In the table below are the density of states near the Fermi level, change in volume per atom and distance to the site's neighbours of 7 point defects in crystals that contain nitrogen. These values were not taken from elsewhere but calculated by us with r2SCAN in VASP.

```
crystal     crystal structure                     defect  DOS within 0.4 eV of the Fermi level (states/eV per atom)  change in volume (%)  mean distance to neighbours (Å)
V2CN                   P4/mmm  B-doped, cell of 32 atoms                                                        0.6                 0.478                             2.11
ZrHf2Ti2N5               Imm2                      10% C                                                        0.3                 0.762                             2.17
TiTaCN                    R3m                      25% P                                                        0.3                 6.948                             2.39
HfTi2CN2                 Immm                     10% Bi                                                        0.3                 4.501                             2.36
Ti2CN                    Pmmn                     25% Pb                                                        0.3                35.070                             2.77
Hf2CN                  P4/mmm                      25% S                                                        0.2                 5.667                             2.45
Ga6AsP2N3                P3m1                   16.7% Mg                                                        0.1                 0.842                             2.46
```

The distance to the site's neighbours ranges from 2.11 Å for B-doped V2CN up to 2.77 Å for Ti2CN with 25% Pb. Looking across the table, the distance to the site's neighbours and the change in volume per atom mostly move together, so that a larger distance to the site's neighbours usually comes with a larger change in volume per atom. The comparison between Ga6AsP2N3 with 16.7% Mg and TiTaCN with 25% P runs the other way. Although the distance to the site's neighbours of Ga6AsP2N3 with 16.7% Mg is larger, at 2.46 Å against 2.39 Å, its change in volume per atom is smaller, at 0.842 % against 6.948 %.